We calculated the electron affinity and band gap of 12 films that contain aluminium with r2SCAN+D3(BJ), using VASP 6.6.1. The results are given in the table. The crystal structures had been relaxed beforehand with PBEsol.

```
crystal,crystal structure,film,electron affinity (eV),band gap (eV)
AlInAsP(11-20),P3m1,8.2 Å,3.7,1.98
AlAs(11-20),wurtzite,4.0 Å,3.6,2.33
Al4C3(11-20),R-3m,5.0 Å,4.3,0.47
Al2SbP(11-20),P3m1,8.2 Å,3.8,1.49
Al5Sb4As(11-20),R3m,8.6 Å,4.2,0.98
Al2InSbAs2(010),Imm2,8.5 Å,4.1,0.79
AlGaAsN(11-20),R3m,7.1 Å,4.5,0.71
Al2GaSb2As(100),Imm2,8.5 Å,4.1,1.08
Al3As2P(11-20),P3m1,4.0 Å,3.7,2.34
Al2InAsP2(010),Imm2,12.0 Å,4.4,1.07
AlN(10-10),wurtzite,13.5 Å,2.7,3.18
Al2O3(0001),–,"9 Å, Al at the surface",1.3,5.69
```

The electron affinity ranges from 1.3 eV for Al2O3(0001) to 4.5 eV for AlGaAsN(11-20). The electron affinity tends to fall as the band gap rises.

The tendency does not hold for Al2InAsP2(010) and Al2InSbAs2(010). Although the band gap of Al2InAsP2(010) is larger (1.07 eV against 0.79 eV), its electron affinity is larger (4.4 eV against 4.1 eV). Crystals that contain arsenic (8 of them) have a mean electron affinity of 4.0 eV, compared with 3.0 eV for the others.